## On the c-axis phonon-limited resistivity at 300 K and density of crystals that contain molybdenum

The following table gives the c-axis phonon-limited resistivity at 300 K and density of 16 crystals that contain molybdenum. Every value in it was calculated with PBEsol in the unnamed code.

| crystal | structure | c-axis phonon-limited resistivity at 300 K (μΩ cm) | density (g/cm³) |
|---|---|---|---|
| W2Mo | CdI2 type | 5.22 | 16.474 |
| Rh3Mo | P6_3/mmc | 17.35 | 12.182 |
| TiTaMo2 | P4mm | 18.68 | 10.950 |
| WMoC2 | P-3m1 | 23.82 | 12.233 |
| W3Mo2 | R-3m | 5.34 | 15.872 |
| W2Mo | I4/mmm | 5.61 | 16.491 |
| TaMo2 | CdI2 type | 4.25 | 12.904 |
| Mo2N | P-31m | 50.61 | 9.523 |
| ZrMo3N4 | P-6m2 | 520.44 | 8.764 |
| Ir3Mo | P-6m2 | 19.14 | 19.534 |
| TaWMo | I4mm | 4.19 | 15.833 |
| TaMo2 | I4/mmm | 4.37 | 12.891 |
| WMo2 | P4/mmm | 6.32 | 13.462 |
| Ti2Al5Mo | P4/mmm | 72.51 | 4.425 |
| MoSb | WC type | 20.77 | 9.387 |
| Ti2NiMo | P4/mmm | 36.11 | 7.300 |

The density ranges from 4.425 g/cm³ for Ti2Al5Mo up to 19.534 g/cm³ for Ir3Mo. Where the c-axis phonon-limited resistivity at 300 K is higher, the density is mostly lower. I would point to Ir3Mo and TaMo2 (I4/mmm) as a case that goes against this. Although Ir3Mo has the higher c-axis phonon-limited resistivity at 300 K (19.14 μΩ cm, compared with 4.37 μΩ cm), its density (19.534 g/cm³) is higher than that of TaMo2 (I4/mmm) (12.891 g/cm³). The mean density is 7.558 g/cm³ for the 3 crystals that contain titanium and 13.504 g/cm³ for all others.